## A table of surface energy, minimum direct gap and mean nearest-neighbour distance for films with (100) faces

For 7 films with (100) faces, surface energy, minimum direct gap and mean nearest-neighbour distance were computed with VASP 6.6.1 at the PBE level and are collected below.

```
crystal           crystal structure    film  surface energy (J/m²)  minimum direct gap (eV)  mean nearest-neighbour distance (Å)
Zn4CdSe5(100)                 I-4m2   8.2 Å                  0.289                    1.614                               2.4575
In2SbAs(100)                 Pmn2_1   6.8 Å                  0.409                    0.448                               2.7236
GaIn2As2P(100)                I-4m2   4.2 Å                  0.410                    1.310                               2.4904
Al3Ga2InSb6(100)                 C2   6.7 Å                  0.516                    0.392                               2.7033
Ga4InP5(100)                   Imm2   7.9 Å                  0.680                    1.322                               2.3781
MgZnO2(100)                  Pmn2_1   8.3 Å                  1.114                    2.165                               1.9431
ZrO2(100)                    Pca2_1  13.3 Å                  1.133                    3.621                               2.0302
```

A larger mean nearest-neighbour distance mostly goes with a smaller minimum direct gap, though not in every case. Compared with Ga4InP5(100), Zn4CdSe5(100) has a larger mean nearest-neighbour distance (2.4575 Å versus 2.3781 Å) and yet a larger minimum direct gap (1.614 eV versus 1.322 eV). With 3.621 eV, the minimum direct gap of ZrO2(100) is the largest in the set. At the other end, Al3Ga2InSb6(100) has 0.392 eV. The 4 crystals that contain indium have a mean minimum direct gap of 0.868 eV, the others 2.467 eV.